# Point defects in crystals that contain tungsten: maximum atomic spin moment and maximum gap near the Fermi level

Here we collect 6 point defects in crystals that contain tungsten. For each one the table gives the maximum atomic spin moment and maximum gap near the Fermi level, calculated with HSE06 using the unnamed plane-wave code. The geometries come from an earlier relaxation with r2SCAN.

| crystal | crystal structure | defect | max. spin moment of an atom (μB) | max. gap near the Fermi level (eV) |
|---|---|---|---|---|
| Ba2CaWO6 | I4/m | K-doped, cell of 30 atoms | 0.094 | 4.0 |
| BaWO4 | I4_1/a | Cs-doped, cell of 24 atoms | 0.231 | 5.6 |
| Sr2MgWO6 | I4/m | Mg vacancy, cell of 39 atoms | 0.318 | 3.8 |
| ZnWO4 | P2/c | Cl-doped, cell of 24 atoms | 0.355 | 2.6 |
| WO3 | Cmcm | H interstitial, cell of 33 atoms | 0.818 | 2.3 |
| CaWO4 | I4_1/a | Ta-doped, cell of 24 atoms | 0.330 | 4.8 |

The H interstitial in WO3 comes out on top in maximum atomic spin moment, at 0.818 μB, while K-doped Ba2CaWO6 sits at the bottom with 0.094 μB. On the whole, a larger maximum atomic spin moment goes with a smaller maximum gap near the Fermi level in this table. Expect some exceptions. The tendency does not hold for Cs-doped BaWO4 and K-doped Ba2CaWO6. The maximum atomic spin moment of Cs-doped BaWO4 is 0.231 μB and that of K-doped Ba2CaWO6 is 0.094 μB, but the maximum gap near the Fermi level of Cs-doped BaWO4 (5.6 eV) is larger than that of K-doped Ba2CaWO6 (4.0 eV).